I calculated the band gap and effective hole mass of 14 crystals of four elements with rVV10, running the unnamed code, and set out the values in the table below. The mean atomic mass in the table is not a result of the calculations. It follows directly from the chemical formula.

```
crystal,mean atomic mass (u),band gap (eV),hole mass (mₑ)
GeSnBi4Te8 (C2/m),146,0.4,0.1
SnPbSeS (Pmn2_1),109,0.4,0.3
Sc3BiTe2Se4 (Cm),91,0.8,0.6
TaPb2BiO6 (Pmm2),90,1.2,1.4
ScPbPBr2 (P-6m2),89,1.0,0.9
GeBi2Sb2S7 (P3m1),80,0.5,0.4
Y3GeSbS7 (P3m1),57,1.1,1.2
ZnGeSn2O4 (Pm),55,0.7,0.7
RbKAl2Cl8 (Cmmm),39,3.5,3.1
AgBP2S6 (C2),37,1.0,0.9
TeH4CN2 (P2_12_12),21,1.8,0.9
H4SeCN2 (Pnma),15,2.7,1.1
H4C9N2O (C2/m),10,1.4,1.8
H4CSN2 (P-42_1m),10,3.5,2.2
```

Among the crystals that contain carbon, of which there are 4, the band gap averages 2.4 eV, while among the rest it averages 1.1 eV. On the whole, crystals with a larger effective hole mass also have a larger band gap, although the rule is not without exceptions. A counterexample: Y3GeSbS7 (effective hole mass 1.2 mₑ, band gap 1.1 eV) and TeH4CN2 (effective hole mass 0.9 mₑ, band gap 1.8 eV). The effective hole mass of Y3GeSbS7 is larger, yet its band gap is smaller. Likewise, TaPb2BiO6 has a larger effective hole mass than H4SeCN2, at 1.4 mₑ against 1.1 mₑ, while its band gap of 1.2 eV is nonetheless smaller than the value of 2.7 eV for H4SeCN2.